### Calculated transverse speed of sound and band gap of crystals that contain indium

Using the unnamed code at the PBE level, the transverse speed of sound and band gap were obtained for 10 crystals that contain indium. They are listed below.

| crystal | structure | transverse speed of sound (km/s) | band gap (eV) |
|---|---|---|---|
| Al3In3Sb2AsP3 | Pmm2 | 2.64 | 0.000 |
| InCu2Ag | P4/mmm | 1.66 | 0.000 |
| LaIn3 | Cu3Au type | 1.96 | 0.000 |
| InAuSb2 | R3m | 0.71 | 0.000 |
| In6Sb2AsP3 | P31m | 2.17 | 0.000 |
| Ga5InAs3P3 | P31m | 2.96 | 0.364 |
| Sc4InN5 | C2/m | 5.04 | 0.767 |
| Sc3InN4 | Cmmm | 4.87 | 0.800 |
| Al3InSb2P2 | Cm | 2.90 | 0.840 |
| ScAl2In3N6 | P31m | 3.50 | 1.252 |

Crystals with a larger band gap mostly have a higher transverse speed of sound as well. Al3InSb2P2 and Sc4InN5 go against this: Al3InSb2P2 has the larger band gap (0.840 eV against 0.767 eV), yet its transverse speed of sound is lower (2.90 km/s against 5.04 km/s). The 3 crystals that contain scandium have a mean band gap of 0.940 eV. The others average 0.172 eV.